Longitudinal speed of sound, Young's modulus and density in crystals that contain nitrogen

This table gives calculated values of the longitudinal speed of sound, Young's modulus and density for 18 crystals that contain nitrogen. The calculations were carried out with MACE-MPA-0 in MACE 0.3.16. The mean atomic mass needs no calculation, since it is determined by the formula of each crystal.

| crystal | structure | longitudinal speed of sound (km/s) | Young's modulus (GPa) | mean atomic mass (u) | density (g/cm³) |
|---|---|---|---|---|---|
| Sc2CN | P4/mmm | 8.8 | 253 | 29 | 3.898 |
| AlBAsN | Pmc2_1 | 6.0 | 98 | 32 | 4.011 |
| Sc4GaN5 | I4/m | 8.8 | 323 | 32 | 4.773 |
| TiNbNO3 | P2_1 | 7.1 | 190 | 34 | 5.263 |
| Al2Ga4P3N3 | Cm | 6.0 | 111 | 39 | 4.149 |
| Zr2TiN3 | P-3m1 | 8.1 | 335 | 45 | 6.633 |
| Ni4N | P-43m | 4.9 | 43 | 50 | 7.972 |
| ZrHfTi2N4 | P4mm | 7.4 | 338 | 53 | 8.004 |
| HfVCrN3 | I4mm | 6.1 | 235 | 54 | 8.855 |
| Y2InN3 | Pmmm | 6.6 | 240 | 56 | 6.481 |
| RuMo2N3 | Cmc2_1 | 7.4 | 361 | 56 | 9.442 |
| TaNb4VN6 | P-6 | 6.6 | 226 | 57 | 8.524 |
| HfVCN | P4/mmm | 6.8 | 399 | 64 | 9.846 |
| Zr5Hf3N8 | P3m1 | 6.8 | 365 | 69 | 9.514 |
| Ta3Nb2VN6 | P3 | 5.8 | 223 | 72 | 10.782 |
| LuZrN2 | R-3m | 6.7 | 387 | 74 | 9.690 |
| TaNbN | P3m1 | 5.4 | 168 | 96 | 11.917 |
| Hf2TeN2 | Immm | 4.0 | 104 | 103 | 9.007 |

Although Y2InN3 and LuZrN2 are almost equal in longitudinal speed of sound, at 6.6 km/s and 6.7 km/s, their Young's modulus differs markedly: 240 GPa against 387 GPa. In general, the Young's modulus is higher where the longitudinal speed of sound is higher, with some exceptions. The comparison of Sc2CN with HfVCN runs against this pattern. Although Sc2CN has a higher longitudinal speed of sound (8.8 km/s versus 6.8 km/s), its Young's modulus of 253 GPa is lower than that of HfVCN (399 GPa). Averaged over the 3 crystals that contain titanium, the longitudinal speed of sound is 7.5 km/s. For the remaining crystals the mean is 6.4 km/s.